Below are 15 crystals of three elements. For each one, Quantum ESPRESSO calculations at the PBEsol level give the minimum optical phonon frequency and band gap shown.

| crystal | structure | min. optical phonon at Γ (cm⁻¹) | band gap (eV) |
|---|---|---|---|
| LiSi2N3 | Cmc2_1 | 252.7 | 5.0 |
| ZnAl2O4 | spinel | 187.9 | 4.0 |
| Ca2HN | P-3m1 | 181.5 | 1.6 |
| NiIrSi2 | P4mm | 142.3 | 0.0 |
| ZrV2Co2 | I4/mmm | 132.3 | 0.0 |
| MgSnN2 | R3m | 119.3 | 0.0 |
| LiTaO3 | R-3 | 115.5 | 4.4 |
| AlBAs2 | R3m | 85.2 | 0.3 |
| RbAgCl2 | P-3m1 | 53.5 | 2.4 |
| CsLaTe2 | R-3m | 51.2 | 1.5 |
| KBrF6 | R-3 | 44.9 | 3.9 |
| MgSiSb2 | I-42d | 42.4 | 0.9 |
| Li4SO | P-43m | 13.3 | 2.6 |
| Cs2TeI6 | Fm-3m | 11.2 | 1.1 |
| ScNbO4 | Cmmm | -112.7 | 2.1 |

Knowing the band gap of a crystal here tells you little about its minimum optical phonon frequency. PBEsol tends to underestimate band gaps compared with measurements. A minus sign in front of a frequency marks it as imaginary. Imaginary frequencies show that this form of the structure is not stable.